Table of calculated maximum shift of a host atom, outward shift of the neighbours and defect formation energy: point defects in crystals that contain niobium

The table below lists the maximum shift of a host atom, outward shift of the neighbours and defect formation energy of 11 point defects in crystals that contain niobium. All values were calculated with PBE+D3(BJ) in VASP 6.6.1.

| crystal | crystal structure | defect | max. shift of a host atom (Å) | mean outward shift of neighbours (Å) | defect formation energy (eV) |
|---|---|---|---|---|---|
| NbW3Se4S4 | P3m1 | Nb-on-W antisite (site 2 of 3), cell of 36 atoms | 0.0 | 0.0 | −0.80 |
| NbWSe2S2 | P3m1 | S-on-Se antisite (next to 3 Nb), cell of 24 atoms | 0.0 | 0.0 | −0.56 |
| NbMo3S8 | Pmm2 | Nb-on-Mo antisite (site 3 of 3), cell of 24 atoms | 0.0 | 0.0 | −0.43 |
| NbWTe2Se2 | P3m1 | Te-on-Se antisite (next to 3 Nb), cell of 24 atoms | 0.1 | 0.1 | 0.74 |
| NbWTe2S2 | P3m1 | W-on-Nb antisite, cell of 24 atoms | 0.1 | 0.0 | 0.91 |
| Nb2TeS3 | P3m1 | Te-on-S antisite (site 3 of 3), cell of 24 atoms | 0.1 | 0.1 | 1.20 |
| NbMoSe4 | P-3m1 | Se vacancy (site 3 of 4), cell of 35 atoms | 0.2 | 0.2 | 2.74 |
| TaNb3Se8 | P3m1 | Se vacancy (site 2 of 8), cell of 35 atoms | 0.6 | 0.3 | 2.93 |
| NbS2Cl2 | C2/m | Cl vacancy, cell of 29 atoms | 0.2 | 0.1 | 3.10 |
| TaNbSeS3 | P3m1 | Ta vacancy, cell of 23 atoms | 0.5 | 0.0 | 4.24 |
| NbVW2S8 | P3m1 | S-on-W antisite (site 2 of 2), cell of 36 atoms | 0.1 | 0.1 | 5.45 |

In most cases, a larger maximum shift of a host atom goes together with a higher defect formation energy. Comparing the Se vacancy in NbMoSe4 with the S-on-W antisite in NbVW2S8 shows an exception. The maximum shift of a host atom of the Se vacancy in NbMoSe4 is larger (0.2 Å against 0.1 Å), while its defect formation energy is lower (2.74 eV against 5.45 eV). At the upper end of the defect formation energy values is the S-on-W antisite in NbVW2S8, with 5.45 eV. At the lower end is the Nb-on-W antisite in NbW3Se4S4, with −0.80 eV.

The defects are neutral, and their energies are given for atoms exchanged with the pure elements.